This table gives Young's modulus, bulk modulus and mean nearest-neighbour distance for 7 crystals of three elements. The values are not measured. They were calculated with PET-OMAD-S, using UPET 0.3.1.

| crystal | structure | Young's modulus (GPa) | bulk modulus (GPa) | mean nearest-neighbour distance (Å) |
|---|---|---|---|---|
| CaMg2Bi2 | P-3m1 | 58.5 | 35.4 | 2.99 |
| MgPtPb | Imma | 87.2 | 74.2 | 2.76 |
| Zr3WSi2 | Fmm2 | 215.8 | 145.4 | 2.67 |
| TaNbAs2 | R-3m | 104.0 | 159.7 | 2.61 |
| NbAu3Se4 | P-43m | 46.5 | 36.1 | 2.52 |
| GaInN2 | Pmc2_1 | 186.2 | 152.5 | 2.00 |
| B6AsP5 | Cm | 300.1 | 154.8 | 1.96 |

The Young's modulus and the bulk modulus tend to rise together: a higher Young's modulus usually goes with a higher bulk modulus. The tendency does not hold for Zr3WSi2 and TaNbAs2. For Zr3WSi2, the Young's modulus is 215.8 GPa and the bulk modulus is 145.4 GPa. For TaNbAs2, they are 104.0 GPa and 159.7 GPa. So Zr3WSi2 has the higher Young's modulus but the lower bulk modulus. TaNbAs2 has the highest bulk modulus, 159.7 GPa. CaMg2Bi2 has the lowest, 35.4 GPa.